Below are 7 films with (001) faces. For each one, the table gives mean nearest-neighbour distance, density of states near the Fermi level and net spin moment per atom. The values come from PBEsol calculations in GPAW 26.7.0.

| crystal | crystal structure | film | mean nearest-neighbour distance (Å) | DOS within 0.2 eV of the Fermi level (states/eV per atom) | net moment per atom (μB) |
|---|---|---|---|---|---|
| Fe7Mo2(001) | – | 13 Å, Mo at the surface | 2.44 | 1.03 | 1.6 |
| VO2(001) | rutile | 7.0 Å | 1.82 | 0.47 | 0.2 |
| MnAs(001) | Pnma | 6.0 Å | 2.38 | 0.77 | 1.2 |
| Co(001) | – | 9 Å, Co at the surface | 2.43 | 1.16 | 1.7 |
| Fe2Ni3(001) | – | 9 Å, Fe at the surface | 2.45 | 1.28 | 1.4 |
| MnP(001) | Pnma | 8.7 Å | 2.26 | 0.74 | 0.8 |
| Mn2AlInGe2(001) | – | 12 Å, In at the surface | 2.56 | 0.47 | 0.5 |

Split the table in two. The 3 crystals that contain manganese have a mean density of states near the Fermi level of 0.66 states/eV per atom. The rest have a mean of 0.98 states/eV per atom. There is a tendency here. A larger net spin moment per atom mostly means a higher density of states near the Fermi level. The tendency does not hold for Fe7Mo2(001) and Fe2Ni3(001). The net spin moment per atom is 1.6 μB for Fe7Mo2(001) and 1.4 μB for Fe2Ni3(001). The density of states near the Fermi level is 1.03 states/eV per atom for Fe7Mo2(001) and 1.28 states/eV per atom for Fe2Ni3(001), so lower for Fe7Mo2(001).